Below are 14 crystals that contain nitrogen with their Poisson's ratio and Debye temperature. All values were calculated with PET-OMat-S using UPET 0.3.1.

| crystal | Poisson's ratio | elastic Debye temperature (K) |
|---|---|---|
| Ti3CN2 (Cmcm) | 0.2105 | 907 |
| Ti3V2C2N3 (R3m) | 0.2573 | 831 |
| YSc4N5 (C2/m) | 0.1954 | 784 |
| TiNbCrN3 (P3m1) | 0.2858 | 667 |
| Y3TiN4 (Cmmm) | 0.2046 | 648 |
| ScInN2 (P4/mmm) | 0.2404 | 599 |
| Y3HfN4 (Cmmm) | 0.2026 | 577 |
| W5Mo3N8 (Cm) | 0.2583 | 577 |
| ZrNbN2 (C2/m) | 0.3240 | 541 |
| ZrHfN2 (P-3m1) | 0.2513 | 534 |
| Ge5SnN8 (Pm) | 0.2952 | 505 |
| Mn2Fe2N (Cmmm) | 0.3178 | 478 |
| W3MoN4 (Pmn2_1) | 0.3318 | 474 |
| Fe3PdN (Pm-3m) | 0.3912 | 324 |

Fe3PdN comes out on top for Poisson's ratio with 0.3912, while YSc4N5 sits at the bottom with 0.1954. Crystals with a higher Debye temperature tend to have a lower Poisson's ratio. Compare Ti3V2C2N3 with Y3HfN4. Although the Debye temperature of Ti3V2C2N3 is higher (831 K against 577 K), its Poisson's ratio is higher, at 0.2573 against 0.2026.